# Defect formation energy, maximum shift of a host atom and maximum gap near the Fermi level of point defects in crystals that contain silver

This table holds defect formation energy, maximum shift of a host atom and maximum gap near the Fermi level of 13 point defects in crystals that contain silver. Each value is a PBE result from VASP.

| crystal | crystal structure | defect | defect formation energy (eV) | max. shift of a host atom (Å) | max. gap near the Fermi level (eV) |
|---|---|---|---|---|---|
| AgGaS2 | I-42d | Ag interstitial, cell of 33 atoms | 2.31 | 1.757 | 0.803 |
| AgBiTeSe | R3m | Bi-on-Ag antisite, cell of 28 atoms | 0.74 | 0.132 | 0.467 |
| Ag2BrCl | R-3m | Ag interstitial, −1.5% biaxial strain in the (0001) plane, cell of 29 atoms | 1.64 | 1.357 | 0.514 |
| TaAgO3 | R-3c | Ag-on-Ta antisite, cell of 30 atoms | 11.38 | 0.762 | 1.572 |
| LaAgO2 | R-3m | Ag-on-La antisite, cell of 28 atoms | 9.59 | 0.572 | 1.745 |
| Na2Ag2BrCl3 | Pmm2 | Na-on-Ag antisite (next to 6 Cl), +2.4% biaxial strain in the (001) plane, cell of 32 atoms | -2.78 | 0.076 | 2.284 |
| ScAgS2 | R3m | S vacancy (4-fold site), cell of 27 atoms | 2.69 | 1.878 | 1.190 |
| LiTaNbAgO6 | C2 | Li interstitial, cell of 31 atoms | -0.66 | 0.175 | 2.257 |
| Al5AgS8 | F-43m | Ag-on-S antisite (next to 1 Ag and 3 Al), cell of 28 atoms | 3.93 | 0.721 | 0.923 |
| LiAgCl2 | P3m1 | Li vacancy, cell of 35 atoms | 3.72 | 0.234 | 2.514 |
| AgCl | rock salt | Ag vacancy, cell of 31 atoms | -0.55 | 0.118 | 1.122 |
| LiAg3O2 | Ibam | O interstitial, cell of 25 atoms | 1.25 | 0.609 | 0.226 |
| Cu3AgBr4 | P-42m | Cu-on-Ag antisite, −2% biaxial strain in the (001) plane, cell of 32 atoms | 0.15 | 0.198 | 0.374 |

The Ag-on-Ta antisite in TaAgO3 has the highest defect formation energy in the table, 11.38 eV. The Na-on-Ag antisite in Na2Ag2BrCl3 has the lowest, -2.78 eV. As a rule, where the defect formation energy is higher, the maximum shift of a host atom is larger too. The Ag-on-La antisite in LaAgO2 and the Ag interstitial in AgGaS2 go against this. The Ag-on-La antisite in LaAgO2 has the higher defect formation energy (9.59 eV against 2.31 eV), yet its maximum shift of a host atom is smaller: 0.572 Å against 1.757 Å. Averaged over the 4 crystals that contain oxygen, the defect formation energy comes to 5.39 eV. Over the others it comes to 1.32 eV. Neutral defects only. Exchanged atoms come from or go to the pure elements.